Calculations with SevenNet-l3i5, run in SevenNet 0.13.0, gave the surface energy and mean nearest-neighbour distance of 18 films that contain tin, which are listed in the table.

```
crystal         crystal structure    film  surface energy (J/m²)  mean nearest-neighbour distance (Å)
Ge2SnN4(010)               P2_1/m   4.8 Å                    1.7                               1.8599
Si5SnC6(10-10)               P31m  14.3 Å                    2.4                               1.8777
VSnO4(100)                   Cmmm   6.5 Å                    0.8                               1.9099
MgSnO3(0001)                  R-3   4.7 Å                    0.8                               1.9565
Sr2TiSnO6(100)               I4/m   8.5 Å                    1.0                               2.0583
SrSnO3(001)                  Pnma  11.6 Å                    1.1                               2.1476
SnF2(111)                fluorite  16.7 Å                    0.1                               2.3919
Ni3Sn(0001)              P6_3/mmc  10.6 Å                    1.3                               2.5474
Rh2Sn(010)                   Pnma   8.4 Å                    1.3                               2.6395
SrSnP(100)                 P4/nmm  10.8 Å                    0.6                               2.6527
PtSn4(110)                   Ccce  11.2 Å                    0.4                               2.7455
LiAuSn(11-20)            P6_3/mmc   7.1 Å                    0.5                               2.7777
AuSn4(001)                   Ccce   6.5 Å                    0.3                               2.7848
AuSn(10-10)             NiAs type  11.3 Å                    0.3                               2.8612
SnSe(110)               rock salt   6.3 Å                    0.4                               2.9167
LiSn(110)                    P2/m   5.4 Å                    0.3                               2.9352
SnTe(001)               rock salt  19.2 Å                    0.1                               3.0461
SnPbTe2(110)               P4/mmm   9.5 Å                    0.2                               3.1620
```

The surface energy and the mean nearest-neighbour distance mostly ran in opposite directions: crystals with a higher surface energy generally showed a smaller mean nearest-neighbour distance. Against this tendency, SnSe(110) had a higher surface energy than SnF2(111) (0.4 J/m² against 0.1 J/m²) but a mean nearest-neighbour distance that was larger (2.9167 Å against 2.3919 Å).